Survey of point defects in crystals that contain titanium: density of states near the Fermi level and defect formation energy

The table lists the density of states near the Fermi level and defect formation energy of 10 point defects in crystals that contain titanium, all calculated with PBEsol in GPAW 26.7.0.

```
crystal     crystal structure                                               defect  DOS within 0.4 eV of the Fermi level (states/eV per atom)  defect formation energy (eV)
HfTi3CN                  Amm2                    C-on-N antisite, cell of 24 atoms                                                      0.580                           2.2
ZrTi2N3                I4/mmm                         Zr vacancy, cell of 29 atoms                                                      0.338                           3.7
Ti3AlC                  Pm-3m                   C-on-Al antisite, cell of 35 atoms                                                      0.655                           2.9
Ti2CrN3                 P-3m1           N vacancy (next to 6 Ti), cell of 23 atoms                                                      0.498                           2.9
Hf3Ti2Ga3            P6_3/mcm                  Hf-on-Ti antisite, cell of 32 atoms                                                      0.848                           0.2
TiSn3Te4S4                R3m  S vacancy (next to 2 Sn and 1 Ti), cell of 23 atoms                                                      0.362                           1.3
HfTiSi4                  F222   Ti-on-Si antisite (10-fold site), cell of 36 atoms                                                      0.412                           1.1
TiTaNbN3                 Pmm2                         Ta vacancy, cell of 23 atoms                                                      0.345                           3.0
HfTiSi2                Pmc2_1                     H interstitial, cell of 33 atoms                                                      0.346                           0.0
Ti2TaNbSi8                 Cm           Si vacancy (site 3 of 6), cell of 23 atoms                                                      0.306                           0.6
```

The defect formation energy ranges from 0.0 eV for the H interstitial in HfTiSi2 to 3.7 eV for the Zr vacancy in ZrTi2N3. In this table, the defect formation energy and the density of states near the Fermi level show no clear relation. Among the 4 crystals that contain nitrogen, the mean defect formation energy is 3.0 eV. The other crystals give a mean of 1.0 eV.